I calculated the effective hole mass, minimum direct gap and energy above the bulk of 11 sheets that contain oxygen with rVV10 in the unnamed code, and the table below lists the results.

```
crystal,form,hole mass (mₑ),minimum direct gap (eV),energy above the bulk (J/m²)
ZnPbO2,2 layers,0.6,1.9,0.53
Sn2O3,single layer,1.1,2.1,0.47
MoO3,single layer,1.2,2.6,0.42
MgMn2O8,single layer,2.0,1.8,0.33
SnPb5O6,2 layers,2.4,1.7,0.50
Tl2O,4 layers,2.8,0.8,0.44
PdN2O6,2 layers,3.3,1.4,0.38
PbSeO3,2 layers,3.4,3.1,0.96
MgGeSn2O4,single layer,4.0,2.4,0.44
CaCl2O4,2 layers,4.6,2.4,0.38
V2MoO8,single layer,6.6,1.7,0.46
```

In this set the energy above the bulk is lowest for MgMn2O8 (0.33 J/m²) and highest for PbSeO3 (0.96 J/m²). I see no clear relation between the energy above the bulk and the minimum direct gap in this table. The 3 crystals that contain lead have a mean energy above the bulk of 0.66 J/m², the others one of 0.41 J/m².